### Effective electron mass, effective hole mass and mean nearest-neighbour distance of crystals that contain copper from calculation

The table below lists 6 crystals that contain copper together with their effective electron mass, effective hole mass and mean nearest-neighbour distance, all of which were calculated with PBEsol in Quantum ESPRESSO 7.5.

```
crystal      structure  electron mass (mₑ)  hole mass (mₑ)  mean nearest-neighbour distance (Å)
NaCu3Ag2Cl6       P31m                 0.2            0.93                                2.346
Cu2O             Pn-3m                 1.0            0.32                                1.829
Ta2CuAgO6          R32                 0.6            3.06                                2.022
GaCuS2        P6_3/mmc                 0.3            0.60                                2.194
Li2CuCl3         P-3m1                 0.4            2.37                                2.514
Cu2SiO3         Cmc2_1                 0.7            1.65                                1.710
```

If we order the crystals by effective electron mass, we see that those with a larger effective electron mass mostly have a smaller mean nearest-neighbour distance, though not in every case. Compare Cu2O with Cu2SiO3: Cu2O has the larger effective electron mass, 1.0 mₑ against 0.7 mₑ, while its mean nearest-neighbour distance of 1.829 Å is larger than the 1.710 Å of Cu2SiO3. The mean nearest-neighbour distance ranges from 1.710 Å for Cu2SiO3 up to 2.514 Å for Li2CuCl3, so these two crystals mark the smallest and the largest mean nearest-neighbour distance in the table.